## Substitution energy and gap between filled and empty levels of point defects in crystals that contain oxygen

The following table collects substitution energy and gap between filled and empty levels for 15 point defects in crystals that contain oxygen. These are calculated values, obtained with r2SCAN using the unnamed code.

| crystal | crystal structure | defect | substitution energy (eV) | gap between filled and empty levels (eV) |
|---|---|---|---|---|
| Cd3Cu2Sn3O8 | C2 | Al-doped, cell of 32 atoms | −2.370 | 0.000 |
| PbO2 | Pbcn | Bi-doped, cell of 24 atoms | −0.542 | 0.000 |
| BiVO4 | I4_1/a | In-doped, cell of 24 atoms | −0.457 | 2.239 |
| Cu2O | Pn-3m | Te-doped, cell of 24 atoms | 1.202 | 0.000 |
| InGaZnO4 | R3m | Fe-doped, cell of 49 atoms | 1.240 | 1.340 |
| ScInSi2O7 | C2 | Sn-doped, cell of 44 atoms | 1.838 | 0.512 |
| InCuO2 | R-3m | S-doped, cell of 28 atoms | 2.408 | 0.733 |
| LiLa2FeO6 | R-3 | Rh-doped, cell of 40 atoms | 2.589 | 0.175 |
| MgGaInO4 | R3m | Pb-doped, cell of 28 atoms | 2.740 | 0.000 |
| HfPbO3 | R3c | Ag-doped, cell of 30 atoms | 3.300 | 0.283 |
| Th2SiGeO8 | I-4m2 | In-doped, cell of 48 atoms | 3.642 | 0.000 |
| LaAlO3 | R-3c | Ca-doped, cell of 40 atoms | 3.826 | 0.000 |
| CaSc2O4 | Cmcm | In-doped, cell of 42 atoms | 5.425 | 0.000 |
| ZrSiO4 | I4_1/amd | C-doped, cell of 36 atoms | 8.763 | 1.794 |
| ZrO2 | P4_2/nmc | Ru-doped, cell of 48 atoms | 8.996 | 0.805 |

In this table the gap between filled and empty levels and the substitution energy show no clear relation to each other.

These energies describe neutral defects, where any added or removed atoms are exchanged with the pure elements.